**Crystals that contain germanium and their band gaps**

We consider 8 crystals that contain germanium. Their band gaps were calculated with GPAW at the PW91 level and are listed below. All structures were first relaxed with r2SCAN, and the calculations were then performed on them. Of the quantities listed, only the mean atomic mass is obtained from the formula rather than from the calculations.

```
crystal      structure  mean atomic mass (u)  band gap (eV)
GeO2            P6_222                 34.88           3.31
ZrSiGeSnO8        Pmmm                 36.55           1.29
Ge2SnO6             C2                 40.00           2.73
GeSnCO            P3m1                 54.84           0.00
SrGaGeH           P3m1                 57.75           0.50
BaGaGeH           P3m1                 70.17           0.18
Mg3Si2GeSb6       P31m                 77.69           0.00
SiGe5Sn2          P3m1                 78.58           0.00
```

A tendency can be seen in the table: a larger band gap mostly comes with a lower mean atomic mass. Not every pair follows this pattern. For BaGaGeH the band gap is 0.18 eV and for GeSnCO it is 0.00 eV, so BaGaGeH has the larger band gap, yet the mean atomic mass of BaGaGeH, 70.17 u, is higher than the 54.84 u of GeSnCO. The 4 crystals that contain oxygen have a mean band gap of 1.83 eV, while the others have one of 0.17 eV.